**Crystals of space group P2/m compared by effective hole mass, band gap and maximum zone-centre phonon frequency without LO shift**

This table covers 8 crystals of space group P2/m. The effective hole mass, band gap and maximum zone-centre phonon frequency without LO shift shown for each were calculated with PBE+D3(BJ), with the unnamed code as the code.

```json
[
  {"crystal": "CaCdBr4", "hole mass (mₑ)": 1.020, "band gap (eV)": 3.02, "max. phonon at Γ, no LO shift (cm⁻¹)": 223.9},
  {"crystal": "Al2PBrCl2", "hole mass (mₑ)": 1.268, "band gap (eV)": 1.93, "max. phonon at Γ, no LO shift (cm⁻¹)": 538.9},
  {"crystal": "ZrHfS4", "hole mass (mₑ)": 0.636, "band gap (eV)": 0.71, "max. phonon at Γ, no LO shift (cm⁻¹)": 326.6},
  {"crystal": "PtSnS4", "hole mass (mₑ)": 0.495, "band gap (eV)": 0.70, "max. phonon at Γ, no LO shift (cm⁻¹)": 331.9},
  {"crystal": "HfPtS4", "hole mass (mₑ)": 0.579, "band gap (eV)": 0.67, "max. phonon at Γ, no LO shift (cm⁻¹)": 344.2},
  {"crystal": "ZrPtS4", "hole mass (mₑ)": 0.531, "band gap (eV)": 0.58, "max. phonon at Γ, no LO shift (cm⁻¹)": 340.7},
  {"crystal": "HfPtSe2S2", "hole mass (mₑ)": 0.508, "band gap (eV)": 0.46, "max. phonon at Γ, no LO shift (cm⁻¹)": 318.1},
  {"crystal": "ZrPtSe2S2", "hole mass (mₑ)": 0.480, "band gap (eV)": 0.37, "max. phonon at Γ, no LO shift (cm⁻¹)": 310.3}
]
```

For the band gap, the range runs from 0.37 eV for ZrPtSe2S2 up to 3.02 eV for CaCdBr4. Broadly speaking, the crystals whose band gap is larger are also the ones whose effective hole mass is larger. For PtSnS4 against ZrPtS4 it works the other way: the larger band gap belongs to PtSnS4 (0.70 eV against 0.58 eV), but the effective hole mass of PtSnS4 is smaller (0.495 mₑ against 0.531 mₑ).